**Calculated mean nearest-neighbour distance, minimum optical phonon frequency and maximum zone-centre phonon frequency without LO shift of crystals that contain tungsten**

Below are 13 crystals that contain tungsten with their mean nearest-neighbour distance, minimum optical phonon frequency and maximum zone-centre phonon frequency without LO shift, each calculated in UPET using PET-OMat-S.

```
crystal,mean nearest-neighbour distance (Å),min. optical phonon at Γ (cm⁻¹),"max. phonon at Γ, no LO shift (cm⁻¹)"
MgW2P2O10 (P1),1.6786,80.75,1082
WGe2O6 (C222),1.8097,-314.02,1032
WMoO5 (Pmma),1.9300,-68.39,823
HfW2N (Cmmm),2.1543,40.44,566
TaNbWC3 (I4mm),2.1968,93.33,642
Co3Ni3W2 (Pmmm),2.5188,114.52,246
CuW2 (fluorite),2.5207,113.90,236
Sr2CoWS6 (Fm-3m),2.5452,-136.12,427
TiWSe2 (P-3m1),2.5901,121.28,237
NbPdW2Si5 (Cm),2.6111,74.54,401
TiAlCoW (Pmmm),2.6138,91.35,388
TaW3Si7Ge (Cm),2.6343,97.67,413
Al3W (I4/mmm),2.7071,180.02,371
```

Of all entries, WGe2O6 shows the lowest minimum optical phonon frequency, -314.02 cm⁻¹, and Al3W the highest minimum optical phonon frequency, 180.02 cm⁻¹. A higher minimum optical phonon frequency mostly comes with a lower maximum zone-centre phonon frequency without LO shift.

Not every pair follows the rule. The minimum optical phonon frequency of MgW2P2O10 is higher than that of Sr2CoWS6, 80.75 cm⁻¹ against -136.12 cm⁻¹, yet its maximum zone-centre phonon frequency without LO shift, 1082 cm⁻¹, is higher than that of Sr2CoWS6, 427 cm⁻¹. Averaged over the 3 crystals that contain oxygen, the minimum optical phonon frequency is -100.55 cm⁻¹. The others average 79.09 cm⁻¹. A negative value in the table stands for an imaginary frequency. Any imaginary frequency shows that the structure is not stable in this form.